# Calculated density of states near the Fermi level and maximum atomic spin moment of films that contain iron

For 12 films that contain iron, the density of states near the Fermi level and maximum atomic spin moment were calculated with PBEsol, using GPAW 26.7.0 with local orbitals, and are listed below.

```
crystal        crystal structure                     film  DOS within 0.2 eV of the Fermi level (states/eV per atom)  max. spin moment of an atom (μB)
FeCoPt2(110)                Pmmm                    8.7 Å                                                       0.97                              2.96
FeCo(110)              CsCl type                    5.9 Å                                                       0.75                              2.75
MnAl2Fe(110)              P4/mmm                    4.0 Å                                                       0.75                              2.74
Fe5Co2(110)                 C2/m                    3.8 Å                                                       1.05                              2.69
FeCo4(100)                  C2/m                    3.6 Å                                                       1.15                              2.59
Fe3Sn(110)                 Fm-3m                    6.3 Å                                                       0.99                              2.47
Fe5Ru2(110)                    –  14 Å, Ru at the surface                                                       1.10                              2.27
FeB(001)                    Pnma                    4.0 Å                                                       0.42                              2.25
BaFe2As2(101)             I4/mmm                    3.7 Å                                                       0.70                              2.08
FeCoB2(010)               Pmc2_1                    7.8 Å                                                       0.78                              1.91
FeSb2(010)                  Pnnm                    9.7 Å                                                       0.70                              1.80
CaFe2AsP(100)               I4mm                    3.9 Å                                                       0.99                              1.73
```

No consistent trend connects the maximum atomic spin moment with the density of states near the Fermi level here. The maximum atomic spin moment of Fe5Ru2(110), 2.27 μB, is close to that of FeB(001), 2.25 μB. Their densities of states near the Fermi level differ clearly: 1.10 states/eV per atom against 0.42 states/eV per atom.